### Films that contain oxygen: work function and density of states near the Fermi level

Collected here are 9 films that contain oxygen together with their work function and density of states near the Fermi level, as calculated in SIESTA 5.4.2 with AM05. All structures had been relaxed with PBEsol before the properties were calculated with a different method.

```
crystal        crystal structure                    film  work function (eV)  DOS within 0.2 eV of the Fermi level (states/eV per atom)
Zr4SN4O(001)                   –   8 Å, S at the surface                4.50                                                      0.088
Sr2VO4(001)               I4/mmm                   6.3 Å                1.13                                                      0.385
NbCrO4(100)                I-4m2                   5.8 Å                4.39                                                      0.269
Fe2O3(0001)                 R-3c                   6.6 Å                3.88                                                      0.801
Zr4SeN4O(001)                  –  8 Å, Se at the surface                4.43                                                      0.099
NbMnO4(100)                I-4m2                   5.8 Å                5.55                                                      0.144
TiVO4(010)                  Cmmm                  13.0 Å                5.13                                                      0.386
SrCu2O3(100)                Pmmn                   5.9 Å                3.84                                                      0.570
RuO2(100)                 rutile                   6.7 Å                5.56                                                      0.694
```

Among these crystals, Sr2VO4(001) has the smallest work function, 1.13 eV, and RuO2(100) the largest, 5.56 eV. The density of states near the Fermi level does not follow the work function in any clear way here.